This table holds calculated values, not measured ones: the band gap, ionisation energy and electron affinity of 8 sheets that contain tungsten, obtained with LDA in SIESTA 5.4.2. Before these calculations, I relaxed the crystal structures with PBE+D3(BJ).

```
crystal,form,band gap (eV),ionisation energy (eV),electron affinity (eV)
WTeSe,4 layers,0.573,4.291,3.7
WMoTe2Se2,single layer,1.344,5.168,3.8
WMo2Se6,single layer,1.591,5.588,4.0
W5Se4S6,single layer,1.848,5.848,4.0
WSe2,2 layers,1.288,5.357,4.1
WMoS4,single layer,1.827,6.030,4.2
WMoSe4,3 layers,0.993,5.304,4.3
WMoO4,single layer,1.107,6.739,5.6
```

As a tendency, the ionisation energy and the electron affinity rise together in this table. The tendency does not hold for W5Se4S6 and WMoSe4. The ionisation energy of W5Se4S6 is 5.848 eV and that of WMoSe4 is 5.304 eV, but the electron affinity of W5Se4S6, 4.0 eV, is smaller than the 4.3 eV of WMoSe4.